**Sheets that contain gallium: mean nearest-neighbour distance, layer spacing and interlayer binding energy**

Here are 7 sheets that contain gallium with their mean nearest-neighbour distance, layer spacing and interlayer binding energy, all calculated with PET-OMat-S+D3(BJ) in UPET 0.3.1.

\begin{tabular}{lrrrr}
\hline
crystal & form & mean nearest-neighbour distance (Å) & layer spacing (Å) & binding energy of the two layers (J/m²) \\
\hline
GaInTeS & turned 180°, S over Ga & 2.60 & 8.159 & 0.301 \\
GaTe & parallel, Te over Te & 2.56 & 9.062 & 0.176 \\
GaInSeS & parallel, Se over a hollow & 2.51 & 8.006 & 0.298 \\
GaSe & parallel, Se over Ga & 2.46 & 7.941 & 0.287 \\
GaInS2 & parallel, S over S & 2.45 & 8.523 & 0.186 \\
Ga2SeS & turned 180°, S over a hollow & 2.41 & 7.773 & 0.281 \\
ScGaS3 & parallel, S over Ga & 2.34 & 9.130 & 0.433 \\
\hline
\end{tabular}

The interlayer binding energy is highest for ScGaS3, at 0.433 J/m², and lowest for GaTe, at 0.176 J/m². I see no clear relation between the interlayer binding energy and the mean nearest-neighbour distance in this table.